## The change in volume per atom, density of states near the Fermi level and distance to the site's neighbours of point defects in crystals that contain zirconium

Below are calculated values of the change in volume per atom, density of states near the Fermi level and distance to the site's neighbours for 8 point defects in crystals that contain zirconium. The method is r2SCAN, and the program is the unnamed code.

| crystal | crystal structure | defect | change in volume (%) | DOS within 0.4 eV of the Fermi level (states/eV per atom) | mean distance to neighbours (Å) |
|---|---|---|---|---|---|
| Zr3HfN4 | Imm2 | 12.5% Cl | 6.07 | 0.32 | 2.49 |
| ZrHf2NbN4 | Cmmm | Cl-doped, cell of 32 atoms | 3.34 | 0.31 | 2.52 |
| ZrTi3Si8 | Amm2 | 12.5% Ge | 1.69 | 0.27 | 2.55 |
| ZrH2 | I4/mmm | O-doped, cell of 48 atoms | 1.33 | 0.26 | 2.18 |
| Zr2HfTiSi4 | Pm | Nb-doped, cell of 32 atoms | 0.05 | 0.31 | 2.72 |
| Sc9ZrIn2 | P4/mmm | 5.56% Hf | −0.51 | 1.24 | 3.17 |
| Zr3NbC2N2 | R-3m | Mo-doped, cell of 32 atoms | −0.56 | 0.30 | 2.26 |
| ZrTe | WC type | Cl-doped, cell of 36 atoms | −1.00 | 0.35 | 2.88 |

Of all crystals in the table, Sc9ZrIn2 with 5.56% Hf has the largest distance to the site's neighbours, at 3.17 Å. The smallest distance to the site's neighbours belongs to O-doped ZrH2, at 2.18 Å. In most cases, a larger distance to the site's neighbours goes with a higher density of states near the Fermi level. The tendency fails for ZrTi3Si8 with 12.5% Ge and Zr3HfN4 with 12.5% Cl. Of the two, ZrTi3Si8 with 12.5% Ge has the larger distance to the site's neighbours, with 2.55 Å against 2.49 Å. But the density of states near the Fermi level of ZrTi3Si8 with 12.5% Ge is lower: 0.27 states/eV per atom against 0.32 states/eV per atom. If only the 3 crystals that contain nitrogen are counted, the mean distance to the site's neighbours is 2.42 Å. The other crystals give a mean of 2.70 Å.